This entry collects maximum zone-centre phonon frequency without LO shift and density of 13 crystals of space group I4mm. We calculated everything with PET-OMAD-S, using UPET. The mean atomic mass doesn't depend on the calculations at all. It follows from the formula.

\begin{tabular}{lrrr}
\hline
crystal & max. phonon at Γ, no LO shift (cm⁻¹) & density (g/cm³) & mean atomic mass (u) \\
\hline
BaPtSi3 & 345.1 & 7.2 & 83 \\
SrGa3Pt & 203.0 & 8.1 & 98 \\
TiWO5 & 1010.1 & 4.3 & 45 \\
MoSiC & 493.9 & 6.5 & 45 \\
VWO5 & 965.4 & 4.5 & 45 \\
SrAuGe3 & 216.5 & 7.9 & 100 \\
MgCdSn2PbS5 & 314.1 & 5.5 & 74 \\
Hf2TiNb2N5 & 659.4 & 10.3 & 66 \\
SrAgGe3 & 209.5 & 6.4 & 83 \\
HfWO5 & 1019.3 & 5.5 & 63 \\
ScBiTeO2 & 465.5 & 7.7 & 83 \\
WSiSe5 & 285.4 & 3.6 & 87 \\
SrCuGe3 & 213.8 & 6.3 & 74 \\
\hline
\end{tabular}

The maximum zone-centre phonon frequency without LO shift runs from 203.0 cm⁻¹ for SrGa3Pt up to 1019.3 cm⁻¹ for HfWO5. In most cases the crystal with the higher maximum zone-centre phonon frequency without LO shift has the lower mean atomic mass. Compare BaPtSi3 with SrCuGe3: maximum zone-centre phonon frequency without LO shift is 345.1 cm⁻¹ and 213.8 cm⁻¹, mean atomic mass is 83 u and 74 u. So BaPtSi3 has the higher maximum zone-centre phonon frequency without LO shift but the higher mean atomic mass. Likewise for SrAuGe3 and SrAgGe3: with 216.5 cm⁻¹ against 209.5 cm⁻¹, SrAuGe3 has the higher maximum zone-centre phonon frequency without LO shift, yet SrAuGe3 is the one whose mean atomic mass is higher (100 u vs. 83 u). For SrAuGe3 and SrCuGe3 the maximum zone-centre phonon frequency without LO shift is close, 216.5 cm⁻¹ against 213.8 cm⁻¹. The mean atomic mass is not: 100 u against 74 u.